Table of volume per atom and Young's modulus for 10 crystals of the Cu3Au type. The calculations were done in UPET 0.3.1 with PET-MAD-S 1.6.

| crystal | volume per atom (Å³) | Young's modulus (GPa) |
|---|---|---|
| NbIr3 | 14.835 | 479.08 |
| AlPt3 | 14.800 | 238.59 |
| GaPt3 | 14.935 | 183.65 |
| InPt3 | 16.186 | 171.13 |
| Al3Ir | 14.209 | 161.36 |
| CuAg3 | 15.969 | 117.61 |
| AuPd3 | 15.648 | 105.66 |
| YIn3 | 24.538 | 68.82 |
| Ag3Sb | 19.283 | 61.03 |
| InAg3 | 18.440 | 56.95 |

Roughly speaking, Young's modulus runs against volume per atom: a larger volume per atom mostly goes with a lower Young's modulus. Compare NbIr3 with Al3Ir: volume per atom is 14.835 Å³ and 14.209 Å³, Young's modulus is 479.08 GPa and 161.36 GPa. So NbIr3 has the larger volume per atom but the higher Young's modulus. The volume per atom of YIn3 is largest in the table at 24.538 Å³, while that of Al3Ir is smallest at 14.209 Å³.